Calculations with PET-MAD-S 1.6 in UPET 0.3.1 gave the maximum zone-centre phonon frequency without LO shift and longitudinal speed of sound shown below for 17 crystals that contain caesium. The mean atomic mass is not a calculated result. It follows from the chemical formula.

```
crystal            structure  max. phonon at Γ, no LO shift (cm⁻¹)  longitudinal speed of sound (km/s)  mean atomic mass (u)
CsNaGeF6               F-43m                                 582.0                                 3.4                    38
CsRbMg2F6             P4/mmm                                 434.4                                 5.5                    38
Cs2SBrF6               Fm-3m                                 610.5                                 2.7                    49
CsZnF3      cubic perovskite                                 292.4                                 4.7                    51
CsRbHfF6                P3m1                                 567.2                                 3.0                    57
Cs2CdPbH6              Fm-3m                                 939.6                                 3.1                    59
CsCdF3      cubic perovskite                                 378.8                                 4.2                    60
CsKCl2                  Cmcm                                 193.1                                 3.0                    61
CsRbF2                P4/mmm                                 179.5                                 3.2                    64
Cs2AgAsCl6             Fm-3m                                 275.6                                 3.5                    66
Cs2CdHgCl6             Fm-3m                                 279.4                                 3.3                    79
Cs4SeS4                P-43m                                 275.3                                 2.6                    82
CsKICl                   R3m                                 128.6                                 2.6                    84
Cs3BrCl2                Immm                                 114.2                                 2.5                    92
CsTlCl2                P-3m1                                 148.2                                 2.4                   102
CsSnI2Br                Pmmm                                 110.6                                 2.3                   117
Cs2IBr                P4/mmm                                  81.7                                 2.3                   118
```

Averaged over the 7 crystals that contain fluorine, the longitudinal speed of sound is 3.8 km/s. Over the remaining crystals it is 2.8 km/s. Most crystals with a higher mean atomic mass show a lower longitudinal speed of sound. Cs2AgAsCl6 departs from the tendency relative to Cs2SBrF6: a higher mean atomic mass (66 u against 49 u) with a higher longitudinal speed of sound (3.5 km/s against 2.7 km/s).